Maximum atomic spin moment and work function of films with (11-20) faces

This table lists 15 films with (11-20) faces with their maximum atomic spin moment and work function. All values were calculated with r2SCAN in the unnamed code. For the crystal structures, a prior relaxation with PBEsol was used.

```
crystal             crystal structure                    film  max. spin moment of an atom (μB)  work function (eV)
Ni6Pt(11-20)                     R-3m                   3.8 Å                              0.97                4.59
CoNiPd(11-20)                    P3m1                   7.8 Å                              2.17                4.43
MnSb(11-20)                         –  8 Å, Mn at the surface                              3.78                4.42
CoCu(11-20)                   WC type                   3.7 Å                              2.01                4.41
CoCu2Ag(11-20)                   P3m1                   3.9 Å                              1.99                4.40
TaCo2Cu(11-20)                   P3m1                   5.3 Å                              1.95                4.38
FeCo5(11-20)                    P-6m2                   7.4 Å                              3.06                4.37
FeCoNi(11-20)                    P3m1                   4.9 Å                              3.14                4.35
FeCo3(11-20)                    P-6m2                   7.4 Å                              3.07                4.35
CoAg(11-20)                   WC type                   6.7 Å                              2.01                4.33
CoCuAg(11-20)                    P3m1                   4.0 Å                              2.08                4.30
InCo3Ni3Pd2(11-20)                  –  8 Å, In at the surface                              2.10                4.27
FeCo2(11-20)                    P-6m2                   7.3 Å                              3.12                4.25
MgMnMo2N4(11-20)                P-3m1                   7.1 Å                              3.03                4.21
VTl2CS(11-20)                   P-6m2                   6.9 Å                              1.02                3.39
```

- Of all entries, MnSb(11-20) has the largest maximum atomic spin moment (3.78 μB) and Ni6Pt(11-20) the smallest (0.97 μB).
- In this table, work function and maximum atomic spin moment show no clear relation.
- For TaCo2Cu(11-20) the work function is 4.38 eV, for FeCoNi(11-20) it is 4.35 eV, almost the same. The maximum atomic spin moment differs clearly, with 1.95 μB for TaCo2Cu(11-20) and 3.14 μB for FeCoNi(11-20).